The mean nearest-neighbour distance and density given here for 15 crystals of space group P6_3/mmc were obtained by calculation, with PET-OMat-S as the method and UPET 0.3.1 as the code. Unlike the other columns, the mean atomic mass comes from the formula of each crystal rather than from the calculations.

```
crystal   mean nearest-neighbour distance (Å)  density (g/cm³)  mean atomic mass (u)
GaN                                     1.924             5.98                  41.9
MgO                                     2.034             2.94                  20.2
NbVN2                                   2.122             7.23                  43.0
YAgO2                                   2.126             5.66                  57.2
Nb3C2                                   2.183             7.36                  60.5
Ti3AlC2                                 2.236             4.22                  32.4
TaW3C2                                  2.270            16.09                 126.1
GaMo2C                                  2.281             8.44                  68.4
Ni3Mo2P                                 2.431             9.19                  66.5
Nb2MnCo3                                2.509             8.98                  69.6
HfSi                                    2.633             7.14                 103.3
Mg3Ir                                   2.680             5.86                  66.3
GaOs3                                   2.696            18.33                 160.1
SnP                                     2.710             4.71                  74.8
CsCuI3                                  3.067             4.95                 115.4
```

Among all entries, CsCuI3 shows the largest mean nearest-neighbour distance and GaN the smallest mean nearest-neighbour distance, with values of 3.067 Å and 1.924 Å respectively. For most pairs of crystals in the table, the one whose mean atomic mass is higher also has the larger mean nearest-neighbour distance. Not every pair fits the tendency. The mean atomic mass of TaW3C2 (126.1 u) is higher than that of Mg3Ir (66.3 u), but the mean nearest-neighbour distance of TaW3C2, 2.270 Å, is smaller than the 2.680 Å found for Mg3Ir.